Each of the 9 crystals of space group Cm below appears with its density, mean nearest-neighbour distance, density of states near the Fermi level and formation energy. The values come from calculations with PBEsol in VASP 6.6.1.

```
crystal       density (g/cm³)  mean nearest-neighbour distance (Å)  DOS within 0.2 eV of the Fermi level (states/eV per atom)  formation energy (eV/atom)
Ca2Sn2Te3Se3            5.259                                2.818                                                        0.2                       -0.75
Al3In2Sb2N3             5.370                                2.104                                                        0.3                       -0.19
SiGe4Sn5                5.406                                2.541                                                        0.1                        0.06
CdGe2SnAs4              5.750                                2.580                                                        0.3                        0.18
BaAg2GeSe3S             5.751                                2.489                                                        0.0                       -0.72
Co3SiSn3                8.188                                2.395                                                        0.6                       -0.18
HfNbAs4                 8.571                                2.626                                                        0.4                       -0.62
TaWMo3                 13.698                                2.711                                                        0.5                       -0.08
TaAgW3                 17.232                                2.701                                                        0.6                        0.29
```

The 3 crystals that contain germanium have a mean density of states near the Fermi level of 0.1 states/eV per atom, the others one of 0.4 states/eV per atom. On the whole, the density grows with the density of states near the Fermi level: where the density of states near the Fermi level is higher, the density is mostly higher too. One exception involves Al3In2Sb2N3 and BaAg2GeSe3S. Although Al3In2Sb2N3 has the higher density of states near the Fermi level, with 0.3 states/eV per atom against 0.0 states/eV per atom, its density of 5.370 g/cm³ is lower than that of BaAg2GeSe3S, 5.751 g/cm³. Calculations of this kind do not show whether all of these crystals can be made, and some of them exist only on paper.